The table lists 13 point defects in crystals that contain tungsten. For each crystal it gives the gap between filled and empty levels and maximum shift of a host atom. All values were calculated with PBEsol in the unnamed plane-wave code.

\begin{tabular}{lrrrr}
\hline
crystal & crystal structure & defect & gap between filled and empty levels (eV) & max. shift of a host atom (Å) \\
\hline
W4S3O5 & – & O vacancy (site 4 of 4), sheet, cell of 35 atoms & 0.905 & 0.061 \\
WO3 & P4/nmm & Cu interstitial, cell of 33 atoms & 0.000 & 0.065 \\
WMoS4 & – & S vacancy (next to 1 Mo and 2 W), sheet, cell of 35 atoms & 1.248 & 0.084 \\
WSeS & – & Se vacancy, sheet, cell of 35 atoms & 1.284 & 0.138 \\
HfWTe3S & – & S vacancy, sheet, cell of 35 atoms & 0.000 & 0.180 \\
Na6WSnO8 & P2 & Sn-on-Na antisite (site 1 of 6), cell of 32 atoms & 0.000 & 0.184 \\
CsNbWO6 & Imma & Cs vacancy, cell of 35 atoms & 0.000 & 0.210 \\
WSi2 & P6\_222 & O interstitial, cell of 28 atoms & 0.000 & 0.338 \\
GaCuW2O8 & P2 & W vacancy (6-fold site), cell of 23 atoms & 0.000 & 0.361 \\
WTe2 & – & Te-on-W antisite, sheet, cell of 36 atoms & 0.081 & 0.549 \\
ZnWO4 & P2/c & O vacancy (3-fold site), cell of 23 atoms & 1.442 & 0.725 \\
Ba2CaWO6 & I4/m & F interstitial, cell of 31 atoms & 1.088 & 1.186 \\
WMoO6 & P4cc & Mo vacancy, cell of 31 atoms & 0.106 & 1.772 \\
\hline
\end{tabular}

The largest maximum shift of a host atom belongs to the Mo vacancy in WMoO6, with 1.772 Å. The smallest belongs to the O vacancy in W4S3O5, with 0.061 Å. There is no clear trend of the maximum shift of a host atom with the gap between filled and empty levels in this table. 4 crystals contain sulfur. Their mean maximum shift of a host atom is 0.116 Å. The mean for the others is 0.599 Å.